### Crystals that contain zinc compared by formation energy, density and mean nearest-neighbour distance

Calculations with SevenNet-l3i5 in SevenNet 0.13.0 give the formation energy, density and mean nearest-neighbour distance of the 11 crystals that contain zinc collected in the table. The mean atomic mass follows from the formula of each crystal and is not among the calculated results.

| crystal | structure | mean atomic mass (u) | formation energy (eV/atom) | density (g/cm³) | mean nearest-neighbour distance (Å) |
|---|---|---|---|---|---|
| ZnNi | P4/mmm | 62.04 | -0.2622 | 8.533 | 2.5285 |
| Zn2Hg2TeSe2S | R3m | 106.19 | -0.3750 | 6.393 | 2.5362 |
| BaZn2Ga2 | P4/nmm | 81.51 | -0.3638 | 5.970 | 2.8129 |
| ZnPbTe2 | P3m1 | 131.94 | -0.3429 | 5.914 | 2.7978 |
| Zn2GeO4 | spinel | 38.20 | -1.4929 | 5.875 | 1.8995 |
| Mg2ZnCdSe4 | P4/mmm | 67.79 | -0.8087 | 5.250 | 2.7777 |
| Zn3SiO5 | P4/nmm | 33.80 | -1.8008 | 5.120 | 1.8113 |
| ZnSe | wurtzite | 72.18 | -0.7086 | 5.052 | 2.4865 |
| MgZn2HgS4 | P3m1 | 60.49 | -0.7679 | 4.449 | 2.4143 |
| Zn5Cd3S8 | P3m1 | 57.54 | -0.7214 | 4.267 | 2.4129 |
| Mg2Zn2Se3S | Pm | 56.04 | -1.0106 | 3.811 | 2.4552 |

On the whole, the formation energy is higher where the mean atomic mass is higher, though the tendency is not without exceptions. The tendency has exceptions. One is Zn2Hg2TeSe2S, which has a higher mean atomic mass than ZnNi (106.19 u against 62.04 u) but a formation energy of -0.3750 eV/atom, lower than the -0.2622 eV/atom of ZnNi. Mg2ZnCdSe4 and Zn5Cd3S8 also run against the tendency. Although the mean atomic mass of Mg2ZnCdSe4 is higher (67.79 u, compared with 57.54 u for Zn5Cd3S8), its formation energy is lower, at -0.8087 eV/atom as opposed to -0.7214 eV/atom. The highest formation energy in the table belongs to ZnNi, at -0.2622 eV/atom, and the lowest to Zn3SiO5, at -1.8008 eV/atom.